The volume per atom and formation energy reported here for 12 crystals that contain oxygen are calculated values. I obtained them with HSE06, as implemented in the unnamed code, and list them in the table. Whether all of these crystals can be prepared is not addressed by calculations of this type, and several of them have so far been proposed only on paper.

| crystal | volume per atom (Å³) | formation energy (eV/atom) |
|---|---|---|
| Zr4C3O (Cmmm) | 12.653 | −1.5087 |
| BaYFe2O5 (P4/mmm) | 12.794 | −2.4728 |
| Ni3CuO4 (Fmmm) | 9.972 | −1.0042 |
| Y2TaAs3O (Immm) | 21.144 | −1.4250 |
| Li2O (antifluorite) | 7.937 | −1.8915 |
| La2BiO2 (I4/mmm) | 23.581 | −2.8076 |
| ZrNiO3 (R-3) | 11.383 | −2.6430 |
| ScVO4 (I4_1/a) | 10.379 | −2.9734 |
| MgPd4O8 (R-3m) | 12.407 | −0.5276 |
| MgTiO3 (R-3) | 10.181 | −3.1027 |
| LaZnPO (P4/nmm) | 18.204 | −2.0109 |
| K5Li3O4 (P-43m) | 17.588 | −0.9714 |

In this table I find no clear relation between the formation energy and the volume per atom. Of the crystals in the table, MgPd4O8 has the highest formation energy, −0.5276 eV/atom, and MgTiO3 has the lowest, −3.1027 eV/atom.